### Table of computed ionisation energy and electron affinity for films with (100) faces

This table gives calculated values of the ionisation energy and electron affinity for 19 films with (100) faces. The calculations used HSEsol and were carried out in VASP 6.6.1. The crystal structures used in these calculations had previously been relaxed with PBEsol.

| crystal | crystal structure | film | ionisation energy (eV) | electron affinity (eV) |
|---|---|---|---|---|
| Mg2Si2SeO5(100) | – | 12 Å, Se at the surface | 4.64 | 2.8 |
| Pb2SeS(100) | Pmn2_1 | 8.6 Å | 4.94 | 3.4 |
| SiGeSn(100) | C2/m | 6.2 Å, H-capped | 5.13 | 3.4 |
| Si2Sn(100) | I4_1/amd | 4.1 Å, H-capped | 5.17 | 3.2 |
| GaIn2As3(100) | Imm2 | 8.4 Å | 5.36 | 3.7 |
| ZnHg2Te2Se(100) | Imm2 | 8.8 Å | 5.57 | 4.2 |
| GaInP2(100) | Pmn2_1 | 8.0 Å | 5.92 | 3.5 |
| Ag2Se(100) | P2_12_12_1 | 4.5 Å | 6.12 | 4.0 |
| Zn3Hg3Se4S2(100) | – | 11 Å, S at the surface | 6.25 | 4.5 |
| Al2AsP(100) | Pmn2_1 | 3.9 Å | 6.36 | 3.6 |
| LiCuBr2(100) | Pmn2_1 | 6.0 Å | 6.48 | 2.6 |
| ZrO2(100) | – | 7 Å, O at the surface | 6.96 | 2.0 |
| TiGeO4(100) | Pmn2_1 | 8.7 Å | 7.68 | 3.8 |
| TiO2(100) | I4_1/amd | 5.7 Å | 7.98 | 4.3 |
| Al2O3(100) | C2/m | 11.5 Å | 8.28 | 2.1 |
| HfO2(100) | Pca2_1 | 7.8 Å | 8.38 | 2.8 |
| HfTiO4(100) | C2 | 9.7 Å | 8.82 | 4.2 |
| MgSiO3(100) | – | 12 Å, O at the surface | 9.08 | 2.7 |
| SnO2(100) | rutile | 11.9 Å | 9.25 | 6.4 |

Within this table, the ionisation energy and the electron affinity show no clear relation to each other.